Each row holds one of 10 crystals that contain sulfur, with its formation energy, mean nearest-neighbour distance and band gap as calculated by PBEsol in VASP.

```json
[
  {"crystal": "ZnHg4Se3S2", "structure": "Imm2", "formation energy (eV/atom)": -0.289, "mean nearest-neighbour distance (Å)": 2.49, "band gap (eV)": 0.000},
  {"crystal": "TaAlS4", "structure": "Cmmm", "formation energy (eV/atom)": -0.913, "mean nearest-neighbour distance (Å)": 2.36, "band gap (eV)": 0.000},
  {"crystal": "Ag4TeSe2S3", "structure": "C2/m", "formation energy (eV/atom)": -0.035, "mean nearest-neighbour distance (Å)": 2.64, "band gap (eV)": 0.000},
  {"crystal": "SrLi2Nb2S7", "structure": "I4/mmm", "formation energy (eV/atom)": -1.124, "mean nearest-neighbour distance (Å)": 2.47, "band gap (eV)": 0.000},
  {"crystal": "InAgS2", "structure": "Ama2", "formation energy (eV/atom)": -0.385, "mean nearest-neighbour distance (Å)": 2.45, "band gap (eV)": 0.000},
  {"crystal": "FeTeS", "structure": "Pmn2_1", "formation energy (eV/atom)": -0.399, "mean nearest-neighbour distance (Å)": 2.33, "band gap (eV)": 0.274},
  {"crystal": "SrMoS4", "structure": "I4_1/a", "formation energy (eV/atom)": -0.930, "mean nearest-neighbour distance (Å)": 2.33, "band gap (eV)": 0.706},
  {"crystal": "MgCd2S3", "structure": "I-4m2", "formation energy (eV/atom)": -0.884, "mean nearest-neighbour distance (Å)": 2.49, "band gap (eV)": 1.641},
  {"crystal": "Cs3CuS", "structure": "P6_3/mmc", "formation energy (eV/atom)": -0.271, "mean nearest-neighbour distance (Å)": 3.41, "band gap (eV)": 1.725},
  {"crystal": "Li3AlGa2SO5", "structure": "P1", "formation energy (eV/atom)": -2.014, "mean nearest-neighbour distance (Å)": 1.98, "band gap (eV)": 3.094}
]
```

A larger mean nearest-neighbour distance generally goes with a higher formation energy in this table. SrLi2Nb2S7 and FeTeS run against this tendency: SrLi2Nb2S7 has the larger mean nearest-neighbour distance (2.47 Å against 2.33 Å), yet its formation energy is lower (-1.124 eV/atom against -0.399 eV/atom). One more exception comes from MgCd2S3 and InAgS2. Although MgCd2S3 has the larger mean nearest-neighbour distance, 2.49 Å compared with 2.45 Å, its formation energy of -0.884 eV/atom is lower than the -0.385 eV/atom of InAgS2.

These results describe crystals that may or may not be made in practice, and some of them exist only on paper.